The following table gives calculated values of degree of spin polarisation near the Fermi level, net spin moment per atom and density of states near the Fermi level for 7 crystals of space group Pmmm. The calculations were carried out in VASP 6.6.1 at the r2SCAN level. The structures used here were not relaxed in the present calculations but had previously been relaxed with PBEsol. Unlike the other columns, the mean atomic mass was not calculated but derived from the formula of each crystal.

| crystal | degree of spin polarisation (%) | mean atomic mass (u) | net moment per atom (μB) | DOS within 0.2 eV of the Fermi level (states/eV per atom) |
|---|---|---|---|---|
| FeNi2Pt | 58 | 92.1 | 1.22 | 0.78 |
| ErHfC4 | 56 | 65.6 | 0.46 | 0.44 |
| ErZrC4 | 56 | 51.1 | 0.46 | 0.45 |
| ErTiC4 | 45 | 43.9 | 0.45 | 0.50 |
| AlCoNiIr | 44 | 84.2 | 0.59 | 0.78 |
| Mn2FeNi3 | 34 | 57.0 | 1.92 | 0.58 |
| Fe2PdRu | 11 | 79.8 | 1.40 | 1.01 |

As a rule, though not without exceptions, the crystals with a higher density of states near the Fermi level are also those with a larger net spin moment per atom. One pair that departs from this trend is FeNi2Pt and Mn2FeNi3. Although the density of states near the Fermi level of FeNi2Pt is higher (0.78 states/eV per atom compared with 0.58 states/eV per atom), its net spin moment per atom of 1.22 μB is smaller than the 1.92 μB found for Mn2FeNi3.

Splitting the table into the 3 crystals that contain iron and the rest, we obtain mean net spin moment per atom values of 1.51 μB and 0.49 μB, respectively. At the upper end of the net spin moment per atom values stands Mn2FeNi3 with 1.92 μB, and at the lower end stands ErTiC4 with 0.45 μB.